Crystals of two elements compared by density and c-axis Drude plasma energy

None of the values below were measured. The density and c-axis Drude plasma energy of these 7 crystals of two elements were calculated with PBEsol in VASP 6.6.1.

| crystal | structure | density (g/cm³) | c-axis Drude plasma energy (eV) |
|---|---|---|---|
| AgSn3 | P-3m1 | 8.05 | 6.41 |
| Ti3C2 | P-3m1 | 4.73 | 2.35 |
| AgSb | WC type | 8.63 | 7.11 |
| TiAl | P-6m2 | 3.80 | 3.60 |
| Al5Mo | R32 | 4.21 | 4.38 |
| TiN | rock salt | 5.52 | 7.87 |
| Al2Ru | P4/mmm | 5.18 | 5.42 |

As a rule, density and c-axis Drude plasma energy rise together in this table. Not every pair fits. With a density of 8.05 g/cm³, AgSn3 is ahead of TiN at 5.52 g/cm³, but its c-axis Drude plasma energy of 6.41 eV is lower than the 7.87 eV of TiN. Looking at density alone, AgSb leads with 8.63 g/cm³, and TiAl trails with 3.80 g/cm³. Among the 3 crystals that contain aluminium, the mean density is 4.40 g/cm³. For all the others it is 6.73 g/cm³.